# Calculated refractive index, birefringence and minimum direct gap of crystals of four elements

For 14 crystals of four elements, the refractive index, birefringence and minimum direct gap were calculated with PBEsol using VASP 6.6.1. The results are given in the table.

```
crystal     structure  long-wavelength refractive index  birefringence, extraordinary less ordinary index  minimum direct gap (eV)
LaLuAl2O6         R32                             2.090                                             -0.04                      5.0
Cs2LiYCl6       Fm-3m                             1.753                                              0.00                      4.8
LuYH6O6           P-6                             1.866                                              0.07                      3.7
LaMg2SbO6         R-3                             1.958                                              0.00                      3.7
Ba3SrTa2O9      P-3m1                             2.112                                             -0.08                      3.5
ScAl2GaN4         I-4                             2.388                                             -0.02                      3.3
Cs2LiBiBr6      Fm-3m                             2.000                                              0.00                      3.2
SrLaAlO4         I4mm                             2.087                                              0.02                      3.2
Mg4SiSnO8       F-43m                             1.842                                              0.00                      3.1
LuNbSi2O8       I-4m2                             2.112                                              0.09                      3.0
Hf2SiPbO8       I-4m2                             2.213                                              0.24                      2.2
KScTi2O6        I-42m                             2.604                                              0.10                      2.0
Tl2AgBiCl6      Fm-3m                             2.268                                              0.00                      2.0
Rb2TaNbO6       Fm-3m                             2.511                                              0.00                      1.7
```

Of the crystals in the table, KScTi2O6 has the highest refractive index (2.604) and Cs2LiYCl6 the lowest refractive index (1.753). With some exceptions, the crystals with a larger minimum direct gap are those with a lower refractive index. Compared with Mg4SiSnO8, LaLuAl2O6 has a larger minimum direct gap (5.0 eV against 3.1 eV) and nevertheless a higher refractive index (2.090 against 1.842).